For 8 crystals that contain selenium, band gap, volume per atom and density were computed at the r2SCAN+D3(BJ) level using GPAW and are summarized in the table. Unlike the other columns, the mean atomic mass follows from the chemical formula rather than from calculation.

```
crystal     structure  band gap (eV)  volume per atom (Å³)  density (g/cm³)  mean atomic mass (u)
Al2TeSe          P3m1           1.35                  28.0              3.9                  65.1
SeI              Aea2           1.19                  34.7              4.9                 102.9
Ga2TeSe         P-3m1           0.97                  27.4              5.2                  86.5
ZnCdSe2          P3m1           1.27                  25.2              5.5                  83.9
HfSe2            R-3m           0.71                  25.8              7.2                 112.1
K2Ag2TeSe        P4mm           1.11                  27.3              5.1                  83.4
Zn3HgSe2S2       P3m1           1.22                  22.3              5.8                  77.3
GaSe             R-3m           1.31                  24.5              5.0                  74.3
```

In most cases the mean atomic mass is lower where the band gap is larger. For SeI and Ga2TeSe the trend does not hold: SeI has the larger band gap (1.19 eV, 0.97 eV for Ga2TeSe), and its mean atomic mass of 102.9 u is higher than the 86.5 u of Ga2TeSe. The band gap of Al2TeSe, 1.35 eV, is the maximum of the set. The minimum, 0.71 eV, belongs to HfSe2.